### Calculated product of resistivity and mean free path and bulk modulus of crystals that contain aluminium

Calculations with the unnamed code at the PBEsol level have now been completed for 10 crystals that contain aluminium, and the table gives their product of resistivity and mean free path and bulk modulus.

| crystal | resistivity × mean free path (×10⁻¹⁶ Ω m²) | bulk modulus (GPa) |
|---|---|---|
| AlNi (CsCl type) | 7.250 | 173 |
| AlCu2Ag (P-3m1) | 9.251 | 130 |
| AlNiWMo (F-43m) | 9.635 | 226 |
| AlCo2Mo (P4/mmm) | 12.735 | 236 |
| AlAgSi (P4/nmm) | 14.581 | 87 |
| Al3CoCu (P3m1) | 15.327 | 134 |
| TiNbAl4 (Amm2) | 15.509 | 126 |
| HfTaAl4 (F-43m) | 15.988 | 140 |
| ScAl (CsCl type) | 19.971 | 81 |
| LiAl (Fd-3m) | 31.004 | 50 |

In general, the product of resistivity and mean free path is smaller where the bulk modulus is higher, with some exceptions. For HfTaAl4 and AlAgSi, things go the other way: HfTaAl4 leads in bulk modulus with 140 GPa against 87 GPa, but its product of resistivity and mean free path is larger, at 15.988 ×10⁻¹⁶ Ω m² compared with 14.581 ×10⁻¹⁶ Ω m². The largest product of resistivity and mean free path in the table belongs to LiAl, at 31.004 ×10⁻¹⁶ Ω m², and the smallest to AlNi, at 7.250 ×10⁻¹⁶ Ω m².